The table below gives the band gap and formation energy of 8 crystals of four elements, calculated with PBE in ABINIT 10.8.3. Mean atomic masses are taken from the formulae and do not come from the calculations.

```
crystal           band gap (eV)  formation energy (eV/atom)  mean atomic mass (u)
YAl2GaO6 (R32)            2.711                     -2.6516                 30.86
Al4GaInN6 (Cm)            2.170                     -0.9451                 31.38
Al2InBN4 (P3m1)           1.138                     -0.5945                 29.45
Sr2PtTeO6 (I4/m)          0.183                     -1.5950                 59.39
Ta2MoCN2 (Amm2)           0.000                     -0.7689                 82.98
Ga4SbAsP2 (Cm)            0.000                     -0.3034                 67.19
GaIn2SbP2 (P3m1)          0.000                     -0.1298                 80.51
AlGaAsN (Pmm2)            0.000                     -0.3340                 46.41
```

The 4 crystals that contain aluminium have a mean band gap of 1.505 eV, against 0.046 eV for the rest. Crystals with a higher mean atomic mass tend to have a smaller band gap. The tendency does not hold for YAl2GaO6 and Al2InBN4. Here the crystal with the higher mean atomic mass, YAl2GaO6 (30.86 u against 29.45 u), has the larger band gap (2.711 eV against 1.138 eV).